## Crystals of three elements: maximum atomic spin moments

SIESTA calculations at the LDA level gave the maximum atomic spin moments of 19 crystals of three elements shown in the table. The crystal structures had been relaxed with PBE before these calculations. Unlike the other columns, the mean atomic mass is not calculated but taken from the formula.

| crystal | mean atomic mass (u) | max. spin moment of an atom (μB) |
|---|---|---|
| TiTaN2 (Pmm2) | 64.21 | 0.0 |
| NiCuS2 (P-6m2) | 46.59 | 0.0 |
| TiIn3O6 (R3) | 48.83 | 0.0 |
| SrRuO3 (Imma) | 47.34 | 1.1 |
| MnPBr (Pca2_1) | 55.27 | 1.2 |
| NiCuO2 (P4/mmm) | 38.56 | 1.2 |
| TaV3O8 (Pmmm) | 38.48 | 1.3 |
| LiVO2 (I4_1/amd) | 22.47 | 1.4 |
| CoNiCu2 (Cmmm) | 61.18 | 1.6 |
| CoNi9Pt2 (P4/mmm) | 81.44 | 1.8 |
| CrMoSe6 (Fm-3m) | 77.72 | 1.8 |
| ScFeRh (Imma) | 67.90 | 2.1 |
| Fe2CoNi (P4/mmm) | 57.33 | 2.7 |
| FeCo3Pt4 (P-4m2) | 126.62 | 2.8 |
| NaCrTe2 (R-3m) | 82.55 | 3.3 |
| FeNiO2 (Fd-3m) | 36.63 | 3.7 |
| CdFe5O8 (F-43m) | 37.12 | 3.7 |
| BaMnSb2 (I4/mmm) | 108.95 | 4.0 |
| MnZn5O6 (P3m1) | 39.82 | 4.4 |

The 3 crystals that contain manganese have a mean maximum atomic spin moment of 3.2 μB. For the others, the mean is 1.8 μB. A clear trend of the maximum atomic spin moment with the mean atomic mass is not found for these crystals.